## Selenium vacancies: defect formation energy and outward shift of the neighbours

Calculations with SevenNet-0+D3(BJ) in SevenNet give the defect formation energy and outward shift of the neighbours of the 8 selenium vacancies listed here.

```
crystal,crystal structure,defect,defect formation energy (eV),mean outward shift of neighbours (Å)
SnSe2,CdI2 type,"Se vacancy, cell of 26 atoms",0.262,0.24
Zr3HfSe6S2,Pm,"Se vacancy (site 2 of 6), cell of 23 atoms",2.742,0.09
WMoTeSe3,P3m1,"Se vacancy (site 3 of 3), cell of 23 atoms",3.222,0.07
ZnCdSe2,Pmc2_1,"Se vacancy (site 2 of 2), cell of 31 atoms",2.828,-0.02
MoSeS,P-6m2,"Se vacancy, cell of 23 atoms",2.620,-0.05
Ga3InSe2S2,P3m1,"Se vacancy (site 2 of 2), cell of 31 atoms",2.315,-0.26
Sb4Se3SI4,Pm,"Se vacancy (site 2 of 3), cell of 23 atoms",1.225,-0.34
AlHSe2,Pnma,"Se vacancy (3-fold site), cell of 31 atoms",1.576,-1.80
```

Of the crystals in the table, the Se vacancy in WMoTeSe3 has the highest defect formation energy at 3.222 eV, and the Se vacancy in SnSe2 has the lowest, at 0.262 eV. In this table, the outward shift of the neighbours and the defect formation energy show no clear relation to each other. All defects considered are neutral. Their energies refer to atoms exchanged with the pure elements.